The table summarizes the defect formation energy and maximum shift of a host atom computed for 13 point defects in crystals that contain germanium, using the MACE-MPA-0 method as implemented in MACE 0.3.16.

```
crystal,crystal structure,defect,defect formation energy (eV),max. shift of a host atom (Å)
Ni3PtSi2Ge2,Pm,"Pt interstitial, cell of 33 atoms",0.5,2.5
ZrTi2GeO8,Cm,"Ti interstitial, cell of 37 atoms",-0.7,0.8
Ge3Sn3N8,R3,"O interstitial, cell of 29 atoms",-0.3,0.6
Si5Ge2C,Pmm2,"Si vacancy (site 3 of 3), cell of 31 atoms",1.2,0.5
La3CuGeSe7,P6_3,"Cu-on-Se antisite (site 1 of 3), cell of 24 atoms",2.6,0.4
Si5Ge6Sn,Pm,"Si vacancy (site 5 of 5), cell of 23 atoms",1.8,0.4
Si4Ge3C,P-43m,"C-on-Si antisite, cell of 32 atoms",2.0,0.4
Si7Ge,R3m,"Si vacancy (site 4 of 7), cell of 31 atoms",2.6,0.3
Si4GeC,Imm2,"C-on-Si antisite (next to 1 Ge and 3 Si), cell of 30 atoms",0.8,0.3
Si3Ge,Pm,"Si vacancy (site 9 of 9), cell of 23 atoms",2.5,0.3
PdGe,Pnma,"B interstitial, cell of 33 atoms",2.0,0.3
SiGe2,P3m1,"Ge-on-Si antisite (site 1 of 2), cell of 24 atoms",0.0,0.1
SiGe,zinc blende,"Si-on-Ge antisite, cell of 32 atoms",-0.1,0.0
```

For the crystals considered here, maximum shift of a host atom and defect formation energy vary largely independently of each other. All defects are neutral. Their energies are given with respect to exchange of atoms with the pure elements.